The 9 point defects in crystals that contain oxygen in the following table were each treated with BEEF-vdW in VASP, and the table shows the calculated maximum atomic spin moment and maximum gap near the Fermi level.

| crystal | crystal structure | defect | max. spin moment of an atom (μB) | max. gap near the Fermi level (eV) |
|---|---|---|---|---|
| ZnSiO3 | R-3 | In-doped, cell of 40 atoms | 0.094 | 2.9 |
| TiO2 | I4_1/amd | Bi-doped, cell of 30 atoms | 0.167 | 1.0 |
| HfO2 | Pca2_1 | 25% Y | 0.243 | 4.3 |
| LiNbO3 | R3c | As-doped, cell of 40 atoms | 0.454 | 2.3 |
| LiTaO3 | R3c | 25% Ga | 0.521 | 3.6 |
| Y2Si2O7 | C2/m | Hf-doped, cell of 33 atoms | 0.539 | 4.5 |
| GaInO3 | P6_3/mmc | Ni-doped, cell of 40 atoms | 0.749 | 0.3 |
| WO3 | P4/ncc | Lu-doped, cell of 32 atoms | 0.855 | 0.3 |
| MgO | rock salt | Ti-doped, cell of 54 atoms | 1.589 | 4.5 |

The maximum atomic spin moment ranges from 0.094 μB for In-doped ZnSiO3 to 1.589 μB for Ti-doped MgO. No clear trend links the maximum gap near the Fermi level to the maximum atomic spin moment in these results.